We calculated the density and volume per atom of 16 crystals that contain germanium. The method was vdW-DF3-opt1. The program was Quantum ESPRESSO. The results are collected in the table below. One column is different from the others. The mean atomic mass comes from the formula, not from the calculations.

| crystal | structure | density (g/cm³) | volume per atom (Å³) | mean atomic mass (u) |
|---|---|---|---|---|
| W4SiGe7 | Imm2 | 11.923 | 14.761 | 106.0 |
| TiMnIrGe | F-43m | 11.566 | 13.196 | 91.9 |
| ZrPtGe2 | P4/nmm | 10.474 | 17.106 | 107.9 |
| Mo3SiGe5 | C2 | 8.486 | 14.764 | 75.5 |
| ZrNiGe2 | P4/nmm | 7.718 | 15.878 | 73.8 |
| MoSiGe | P3_212 | 7.644 | 14.241 | 65.6 |
| Ni2SiGe | P2_1 | 7.489 | 12.090 | 54.5 |
| NiGe2 | fluorite | 7.486 | 15.079 | 68.0 |
| GeBi2Te4 | I-4m2 | 7.223 | 32.874 | 143.0 |
| Mo3Si4Ge2 | C2 | 7.193 | 13.991 | 60.6 |
| ScGeBiTe4 | I-4m2 | 6.389 | 31.075 | 119.6 |
| GeSb2Te4 | I-4m2 | 6.269 | 31.274 | 118.1 |
| NiSiGe | half-Heusler | 6.234 | 14.153 | 53.1 |
| GeO2 | Pbca | 5.867 | 9.870 | 34.9 |
| GeSb2Se4 | I-4m2 | 5.806 | 25.823 | 90.3 |
| Si3Ge2C | Cmc2_1 | 3.986 | 16.772 | 40.3 |

A pattern appears when we sort by volume per atom. As the volume per atom becomes larger, the mean atomic mass mostly becomes higher. Some crystals may break the pattern. Take Si3Ge2C and TiMnIrGe as a counterexample. Their volume per atom values are 16.772 Å³ and 13.196 Å³. Their mean atomic mass values are 40.3 u and 91.9 u. So Si3Ge2C has the larger volume per atom, but its mean atomic mass is lower.

Let us compare averages. The 3 crystals that contain tellurium have a mean volume per atom of 31.741 Å³. The rest have a mean volume per atom of 15.210 Å³. Let us start with the volume per atom. GeBi2Te4 has the largest volume per atom in the table, at 32.874 Å³. GeO2 has the smallest, at 9.870 Å³.